### Calculated defect formation energy and maximum shift of a host atom for oxygen interstitials in crystals that contain oxygen

Entries: 14 oxygen interstitials in crystals that contain oxygen. Columns: defect formation energy and maximum shift of a host atom, as calculated with r2SCAN in the unnamed plane-wave code.

| crystal | crystal structure | defect | defect formation energy (eV) | max. shift of a host atom (Å) |
|---|---|---|---|---|
| MgTiTa2O8 | P2 | O interstitial, cell of 25 atoms | 2.0 | 0.59 |
| NbAlO4 | Pbcn | O interstitial, cell of 49 atoms | 2.7 | 0.56 |
| SrW4O12 | Im-3m | O interstitial, cell of 35 atoms | 4.6 | 0.04 |
| LiCr3O8 | Pnnm | O interstitial, cell of 49 atoms | 1.6 | 0.36 |
| LaBi2ClO4 | P4/mmm | O interstitial, cell of 33 atoms | 1.7 | 0.19 |
| ScTaPb2O6 | Amm2 | O interstitial, cell of 31 atoms | 0.9 | 0.75 |
| CdO | rock salt | O interstitial, cell of 33 atoms | 4.2 | 0.70 |
| La2O3 | Ia-3 | O interstitial, cell of 41 atoms | 6.4 | 1.21 |
| MoO3 | P2_1/c | O interstitial, cell of 33 atoms | 4.5 | 0.80 |
| LaY3O6 | P3m1 | O interstitial, cell of 31 atoms | 0.6 | 0.77 |
| MgZnSiO4 | Imma | O interstitial, cell of 29 atoms | 1.7 | 1.12 |
| GeO2 | P4_2/mnm | O interstitial, cell of 49 atoms | 6.9 | 0.59 |
| Rb2IBrO6 | R3m | O interstitial, cell of 31 atoms | 1.7 | 0.75 |
| HfTiO4 | Pmc2_1 | O interstitial, cell of 25 atoms | 0.7 | 0.77 |

The defect formation energy ranges from 0.6 eV for the O interstitial in LaY3O6 to 6.9 eV for the O interstitial in GeO2. Knowing the defect formation energy of a crystal here says little about its maximum shift of a host atom.

Defect energies are for neutral defects, with atoms exchanged with the pure elements.